**Computed shear modulus, maximum zone-centre phonon frequency without LO shift and elastic constant C33 for crystals of three elements**

Below are shear modulus, maximum zone-centre phonon frequency without LO shift and elastic constant C33 for 15 crystals of three elements. All numbers come from our own SevenNet-l3i5 calculations in SevenNet.

```
crystal    structure  shear modulus (GPa)  max. phonon at Γ, no LO shift (cm⁻¹)  C33 (GPa)
LaAuPb        P6_3mc                   17                                 109.8      62.92
GeCO4            I-4                   37                                 943.7      95.73
InAg3Au          R3m                    8                                 144.0     106.61
SrHfP2          R-3m                   43                                 303.5     124.80
ZnCuO2         P-4m2                   18                                 439.4     130.92
Al2AsP          R-3m                   38                                 292.8     141.79
CoNiGe4         R-3m                   19                                 236.7     142.47
Zn3TeO6           R3                   35                                 651.4     199.47
Hf5Al2C3        R-3m                   74                                 646.4     208.09
MnFeCo6       P4/mmm                   76                                 294.6     231.46
CoNi6Pt       P4/mmm                   82                                 285.0     301.20
TiAl4C4        P-3m1                  110                                 826.1     325.53
Co3Ni2Pd5       P3m1                   61                                 334.1     348.99
NbRhIr2       P4/mmm                   89                                 191.6     372.98
ZnSiO3           R32                   71                                 771.9     404.96
```

The elastic constant C33 and the shear modulus tend to rise together here: a higher elastic constant C33 usually comes with a higher shear modulus. ZnCuO2 and GeCO4 do not fit the tendency. With the higher elastic constant C33 (130.92 GPa against 95.73 GPa), ZnCuO2 still has the lower shear modulus (18 GPa against 37 GPa). The 3 crystals that contain aluminium have a mean shear modulus of 74 GPa. The others average 46 GPa.